Below are 9 crystals with the Heusler structure that contain ruthenium. For each, lattice parameter a, Young's modulus, elastic constant C44 and Poisson's ratio were computed with PET-OMAD-S in UPET.

| crystal | a (Å) | Young's modulus (GPa) | C44 (GPa) | Poisson's ratio |
|---|---|---|---|---|
| TaAlRu2 | 6.1198 | 336 | 132 | 0.26 |
| Al2NiRu | 5.8329 | 232 | 119 | 0.29 |
| V2RuW | 6.0175 | 307 | 109 | 0.29 |
| Ga2RhRu | 5.9698 | 244 | 97 | 0.30 |
| TiTaRu2 | 6.1924 | 207 | 87 | 0.35 |
| LiGa2Ru | 5.9817 | 101 | 82 | 0.36 |
| LuRu2Sn | 6.4563 | 199 | 72 | 0.29 |
| LiCd2Ru | 6.3779 | 94 | 67 | 0.35 |
| RuWGe2 | 6.1181 | 158 | 52 | 0.38 |

At the top for Poisson's ratio stands RuWGe2, with 0.38. At the bottom stands TaAlRu2, with 0.26. Elastic constant C44 and Poisson's ratio run in opposite directions, as a rule. A higher elastic constant C44 mostly comes with a lower Poisson's ratio. Exceptions exist. Take Ga2RhRu: its elastic constant C44, 97 GPa, is higher than that of LuRu2Sn, 72 GPa. Yet its Poisson's ratio, 0.30, is higher than that of LuRu2Sn, 0.29.